For 6 crystals of space group R-3m that contain sulfur, the lattice parameter c, c-axis phonon-limited resistivity at 300 K and formation energy were calculated with the unnamed code at the PBEsol level. The results are given in the table.

| crystal | c (Å) | c-axis phonon-limited resistivity at 300 K (μΩ cm) | formation energy (eV/atom) |
|---|---|---|---|
| Sc2GeS | 18.7528 | 45 | -1.428 |
| Ni3Sn2S2 | 13.0287 | 80 | -0.463 |
| In2Ni3S2 | 13.3944 | 51 | -0.480 |
| Rh3Sn2S2 | 13.2767 | 124 | -0.573 |
| Sc2SeS | 18.4342 | 70 | -1.872 |
| Sc2AsS | 18.2918 | 17 | -1.737 |

Of all entries, Rh3Sn2S2 has the highest c-axis phonon-limited resistivity at 300 K and Sc2AsS the lowest, with 124 μΩ cm and 17 μΩ cm respectively. Crystals with a larger lattice parameter c tend to have a lower c-axis phonon-limited resistivity at 300 K. Sc2GeS goes against this: its lattice parameter c is larger than that of Sc2AsS (18.7528 Å against 18.2918 Å), yet its c-axis phonon-limited resistivity at 300 K is higher (45 μΩ cm against 17 μΩ cm).